Consider the 9 crystals of four elements in the table below, whose band gaps have been obtained from HSE06@PBE calculations run in GPAW. We start from structures that had already been relaxed with PBE. Only the mean atomic mass does not stem from the calculations, since the formula already determines it.

\begin{tabular}{lrrr}
\hline
crystal & structure & mean atomic mass (u) & band gap (eV) \\
\hline
NaLi3C2O6 & C2/m & 13.65 & 5.8 \\
SrZrAl2O6 & R32 & 32.88 & 5.4 \\
AlGa3In2N6 & Pm & 45.82 & 1.6 \\
RbLaZr2O6 & Amm2 & 50.28 & 5.2 \\
Hf2SiSnO8 & I-4m2 & 52.65 & 5.1 \\
Ba3SrNb2O9 & P-3m1 & 55.29 & 4.8 \\
Hf2GeSnO8 & Immm & 56.36 & 3.6 \\
LaTaSn2O6 & R-3 & 65.33 & 3.7 \\
Ge3TeSeS & Cm & 76.09 & 0.2 \\
\hline
\end{tabular}

The band gap is largest for NaLi3C2O6, at 5.8 eV, and smallest for Ge3TeSeS, at 0.2 eV. Broadly speaking, the crystals with a larger band gap are those with a lower mean atomic mass, though the link is a tendency rather than a rule. Ba3SrNb2O9 and AlGa3In2N6 go against this tendency. Ba3SrNb2O9 has the larger band gap (4.8 eV against 1.6 eV), yet its mean atomic mass is higher: 55.29 u against 45.82 u.